**Calculated density, volume per atom and formation energy of crystals that contain aluminium**

The following data cover 15 crystals that contain aluminium. For each crystal they give the density, volume per atom and formation energy, calculated with MACE-MPA-0+D3(BJ) in MACE 0.3.16.

```json
[
  {"crystal": "ScAlAg2O4", "structure": "P-6m2", "density (g/cm³)": 5.826, "volume per atom (Å³)": 12.53, "formation energy (eV/atom)": -2.24},
  {"crystal": "LaScAl2O6", "structure": "P4/mmm", "density (g/cm³)": 5.460, "volume per atom (Å³)": 10.15, "formation energy (eV/atom)": -3.34},
  {"crystal": "AlGa5As6", "structure": "Cm", "density (g/cm³)": 5.000, "volume per atom (Å³)": 22.83, "formation energy (eV/atom)": -0.34},
  {"crystal": "Y7AlN8", "structure": "Cm", "density (g/cm³)": 4.907, "volume per atom (Å³)": 16.10, "formation energy (eV/atom)": -1.64},
  {"crystal": "AlGa2As3", "structure": "P-4m2", "density (g/cm³)": 4.740, "volume per atom (Å³)": 22.84, "formation energy (eV/atom)": -0.36},
  {"crystal": "Sc4Al2GaInO12", "structure": "R3", "density (g/cm³)": 4.737, "volume per atom (Å³)": 10.70, "formation energy (eV/atom)": -3.14},
  {"crystal": "Li3AlGa2O6", "structure": "C2/m", "density (g/cm³)": 4.581, "volume per atom (Å³)": 8.56, "formation energy (eV/atom)": -2.46},
  {"crystal": "AlGa2As2P", "structure": "Imm2", "density (g/cm³)": 4.388, "volume per atom (Å³)": 21.90, "formation energy (eV/atom)": -0.39},
  {"crystal": "MgAlGaO4", "structure": "Imma", "density (g/cm³)": 4.380, "volume per atom (Å³)": 10.02, "formation energy (eV/atom)": -2.78},
  {"crystal": "AlGaSe3", "structure": "Pmn2_1", "density (g/cm³)": 4.287, "volume per atom (Å³)": 25.85, "formation energy (eV/atom)": -0.58},
  {"crystal": "Al3Ga2As3P2", "structure": "R3m", "density (g/cm³)": 3.879, "volume per atom (Å³)": 21.71, "formation energy (eV/atom)": -0.43},
  {"crystal": "ScAlN2", "structure": "Pmn2_1", "density (g/cm³)": 3.554, "volume per atom (Å³)": 11.67, "formation energy (eV/atom)": -1.64},
  {"crystal": "AlGa2P3", "structure": "P3m1", "density (g/cm³)": 3.548, "volume per atom (Å³)": 20.23, "formation energy (eV/atom)": -0.47},
  {"crystal": "Al5InAs3P3", "structure": "P1", "density (g/cm³)": 3.535, "volume per atom (Å³)": 22.21, "formation energy (eV/atom)": -0.44},
  {"crystal": "AlBN2", "structure": "P-4m2", "density (g/cm³)": 3.426, "volume per atom (Å³)": 7.97, "formation energy (eV/atom)": -1.12}
]
```

Where the volume per atom is larger, the formation energy is usually higher as well. A counterexample is found in Sc4Al2GaInO12 and AlBN2. With 10.70 Å³ against 7.97 Å³, Sc4Al2GaInO12 has the larger volume per atom. With -3.14 eV/atom against -1.12 eV/atom, its formation energy is still lower than that of AlBN2. Of the crystals listed, AlGaSe3 has the largest volume per atom, at 25.85 Å³. The smallest volume per atom belongs to AlBN2, at 7.97 Å³.